### Density and volume per atom calculated for crystals of space group P6_3/mmc that contain sulfur

For this part of the report, 7 crystals of space group P6_3/mmc that contain sulfur were calculated with SevenNet-l3i5 in SevenNet, and their density and volume per atom are given in the table.

| crystal | density (g/cm³) | volume per atom (Å³) |
|---|---|---|
| Li2S | 1.8 | 14.319 |
| LiS | 2.0 | 16.364 |
| AlCuS2 | 3.4 | 18.952 |
| Hf2S | 11.0 | 19.524 |
| Na2S | 2.1 | 20.797 |
| BaMoS3 | 4.8 | 22.937 |
| CuInS2 | 4.2 | 23.822 |

The volume per atom ranged from 14.319 Å³ for Li2S to 23.822 Å³ for CuInS2. When the crystals were compared, those with a higher density mostly also had a larger volume per atom. The trend was broken by Hf2S and CuInS2: although the density of Hf2S (11.0 g/cm³) was higher than that of CuInS2 (4.2 g/cm³), its volume per atom (19.524 Å³) was smaller than that of CuInS2 (23.822 Å³). Each density followed from the mean atomic mass divided by the volume per atom. Since the masses were in u and the volumes in Å³, the values were multiplied by 1.6605 to get g/cm³.